Arsenic-doped crystals: density of states near the Fermi level, substitution energy and change in volume per atom

Below are PBEsol results for 13 arsenic-doped crystals. The calculations were run in the unnamed code and give the density of states near the Fermi level, substitution energy and change in volume per atom of each crystal.

```
crystal,crystal structure,defect,DOS within 0.4 eV of the Fermi level (states/eV per atom),substitution energy (eV),change in volume (%)
MgCu2O3,Pmmn,"As-doped, cell of 48 atoms",0.36,5.2,3.23
Sc3GeN2,P6_3/mmc,"As-doped, cell of 36 atoms",0.22,3.6,3.74
MoN,P6_3/mmc,"As-doped, cell of 32 atoms",0.39,3.5,1.49
CoSi2,fluorite,"As-doped, cell of 24 atoms",0.24,2.8,4.45
PaSO,half-Heusler,"As-doped, cell of 24 atoms",1.59,2.2,2.02
TiTaSi4,Amm2,"As-doped, cell of 30 atoms",0.45,1.1,0.91
WSiGe,Cm,"As-doped, cell of 36 atoms",0.22,1.0,0.64
PtSe,P4_2/mmc,"As-doped, cell of 32 atoms",0.42,0.7,-0.19
Ru,hcp,"As-doped, cell of 36 atoms",0.83,0.7,0.29
HfCoNiSi2,I-4m2,"As-doped, cell of 25 atoms",0.62,0.7,0.74
CdCu2SnTe2Se2,Fmm2,"As-doped, cell of 32 atoms",0.27,0.6,-1.54
Si5Sn3,P1,"As-doped, cell of 32 atoms",0.21,0.3,0.71
IrGe4,P3_121,"As-doped, cell of 30 atoms",0.23,-0.1,-0.02
```

Crystals with a higher substitution energy tend to have a larger change in volume per atom. The trend is not strict. Compare As-doped PtSe with As-doped Si5Sn3. The substitution energy is 0.7 eV for As-doped PtSe and 0.3 eV for As-doped Si5Sn3. The change in volume per atom, however, is -0.19 % for As-doped PtSe and 0.71 % for As-doped Si5Sn3, so that of As-doped PtSe is smaller.

As-doped MgCu2O3 and As-doped CoSi2 form another exception. The substitution energy of As-doped MgCu2O3 (5.2 eV) is higher than that of As-doped CoSi2 (2.8 eV). The change in volume per atom of As-doped MgCu2O3 (3.23 %) is, however, smaller than that of As-doped CoSi2 (4.45 %). Of all crystals listed, As-doped MgCu2O3 has the highest substitution energy (5.2 eV). As-doped IrGe4 has the lowest substitution energy (-0.1 eV). Each defect is neutral. The energies are computed with the pure elements as the source and sink of exchanged atoms.